### Computed mean nearest-neighbour distance and maximum zone-centre phonon frequency without LO shift of crystals of space group Immm

The table below covers 14 crystals of space group Immm. Its columns give the mean nearest-neighbour distance and maximum zone-centre phonon frequency without LO shift. None of these values was measured. They come from MACE-MPA-0 calculations in MACE 0.3.16.

```
crystal    mean nearest-neighbour distance (Å)  max. phonon at Γ, no LO shift (cm⁻¹)
Rb2NiTe2                                3.0379                                   223
Mn2Co3                                  2.4938                                   185
Co2Ni2Cu                                2.4837                                   252
Ti2NiSi6                                2.4590                                   332
Co3Cu2                                  2.4488                                   234
ZrHfGe2S8                               2.4357                                   352
Sc3In2N5                                2.2601                                   581
CuPb2O3                                 2.1870                                   462
W2MoN3                                  2.1431                                   587
CrInF5                                  2.0407                                   615
HfV4N5                                  2.0367                                   576
HfGe3O8                                 1.9241                                   822
LiC                                     1.7094                                  1764
Si2SnCO8                                1.7032                                   931
```

The maximum zone-centre phonon frequency without LO shift spans a range from 185 cm⁻¹ for Mn2Co3 to 1764 cm⁻¹ for LiC. In most cases a higher maximum zone-centre phonon frequency without LO shift goes with a smaller mean nearest-neighbour distance. W2MoN3 and HfV4N5 break the pattern. W2MoN3 has the higher maximum zone-centre phonon frequency without LO shift, at 587 cm⁻¹ against 576 cm⁻¹. Its mean nearest-neighbour distance, 2.1431 Å, is larger than the 2.0367 Å of HfV4N5. The 3 crystals that contain cobalt have a mean maximum zone-centre phonon frequency without LO shift of 224 cm⁻¹. For the others the mean is 659 cm⁻¹.